### Calculated band gaps for crystals of four elements

We calculate the band gaps of 15 crystals of four elements with PBE, using PySCF, and collect the results below. The structures are relaxed with PBEsol first and then used as they are. The formula alone sets the mean atomic mass, so this column is not a calculated result.

```
crystal             mean atomic mass (u)  band gap (eV)
Tl2Pt4P3I3 (P3m1)                 138.56          0.000
Ta4WCN4 (P3m1)                     97.57          0.000
TaGeSnC (P3m1)                     96.08          0.000
AlGa2InSb4 (Pm)                    96.04          0.000
AlIn2Sb2As (P3m1)                  95.84          0.000
MnFeNiPt (P4mm)                    91.14          0.000
Cs2GePbCl6 (Fm-3m)                 75.84          1.251
AlGaInAs3 (Pm)                     72.72          0.415
Cs2KBiCl6 (Fm-3m)                  72.66          3.951
AlGaSbP (Pmm2)                     62.36          0.277
Ba2HfTiO6 (P4/mmm)                 59.70          1.810
HfTiSn2O6 (P4/mmm)                 55.98          1.132
WMoSi2C4 (P3m1)                    48.00          0.000
ZrAl2PbO6 (R32)                    44.84          2.051
Sr2TiSnO6 (P4/mbm)                 43.78          2.030
```

Crystals that contain oxygen, 4 in all, average 1.756 eV in band gap, against 0.536 eV for the remainder. A larger band gap usually goes with a lower mean atomic mass in this set. Cs2GePbCl6 and WMoSi2C4 go the other way. Cs2GePbCl6 has the larger band gap, 1.251 eV against 0.000 eV, and still its mean atomic mass is higher, 75.84 u against 48.00 u.

The band gaps here come from PBE, which usually gives values smaller than measured ones.